Calculated longitudinal speed of sound, minimum optical phonon frequency and Young's modulus of crystals that contain zinc

Using Stillinger-Weber as implemented in LAMMPS, the longitudinal speed of sound, minimum optical phonon frequency and Young's modulus were computed for 20 crystals that contain zinc. The table summarizes these values. The column for mean atomic mass comes from the chemical formula alone and not from the calculations.

\begin{tabular}{lrrrrr}
\hline
crystal & structure & longitudinal speed of sound (km/s) & min. optical phonon at Γ (cm⁻¹) & Young's modulus (GPa) & mean atomic mass (u) \\
\hline
Zn6CdTe5Se2 & R3m & 4.0 & 27 & 64.48 & 92.90 \\
Zn7HgTe7Se & Pm & 3.8 & 37 & 58.11 & 101.90 \\
Zn3Cd5SeS7 & P3m1 & 5.1 & 31 & 97.90 & 66.35 \\
Zn2HgTe3 & Imm2 & 3.3 & 54 & 47.49 & 119.02 \\
Zn2CdHg3Se6 & P3m1 & 3.5 & 23 & 60.38 & 109.90 \\
ZnHg2SeS2 & Cm & 3.7 & 60 & 63.00 & 101.61 \\
ZnCd2HgTe4 & P-4m2 & 3.3 & 42 & 48.44 & 125.15 \\
CdZnS2 & P3m1 & 5.4 & 98 & 98.90 & 60.48 \\
Zn4HgSe2S3 & Cm & 4.6 & 39 & 74.83 & 71.62 \\
ZnHgSe2 & R3m & 3.6 & 56 & 59.75 & 105.98 \\
ZnHg3Se2S2 & Cm & 3.6 & 53 & 63.05 & 111.15 \\
ZnHgTeS & P-4m2 & 3.8 & 46 & 60.95 & 106.41 \\
ZnCd2HgTe4 & P3m1 & 3.3 & 31 & 49.06 & 125.15 \\
Zn2HgSe2S & I-4m2 & 4.1 & 74 & 72.06 & 86.89 \\
Zn4TeSe2S & P-42m & 4.8 & 105 & 86.84 & 72.39 \\
ZnCdHgSe3 & Cm & 3.7 & 68 & 66.07 & 102.55 \\
Zn2HgSeS2 & Cm & 4.4 & 78 & 76.72 & 79.07 \\
ZnHg2Te3 & Imm2 & 3.0 & 47 & 42.63 & 141.56 \\
Zn2Cd2TeSe3 & Fmm2 & 4.2 & 99 & 77.19 & 90.01 \\
ZnCd2HgS4 & P3m1 & 4.7 & 51 & 91.22 & 77.38 \\
\hline
\end{tabular}

The values of Young's modulus span the interval between ZnHg2Te3, at 42.63 GPa, and CdZnS2, at 98.90 GPa. The longitudinal speed of sound and the Young's modulus tend to rise together: most crystals with a higher longitudinal speed of sound also have a higher Young's modulus. Not every pair follows this rule. With 3.8 km/s against 3.6 km/s, Zn7HgTe7Se has a higher longitudinal speed of sound than ZnHg3Se2S2, but its Young's modulus is lower: 58.11 GPa compared with 63.05 GPa. Zn4HgSe2S3 also departs from the tendency. Its longitudinal speed of sound of 4.6 km/s is higher than the 4.2 km/s of Zn2Cd2TeSe3, yet its Young's modulus, 74.83 GPa, is lower than that of Zn2Cd2TeSe3, which is 77.19 GPa. If the table is divided into the 15 crystals that contain mercury and the others, the mean Young's modulus of the two groups is 62.25 GPa and 85.06 GPa respectively.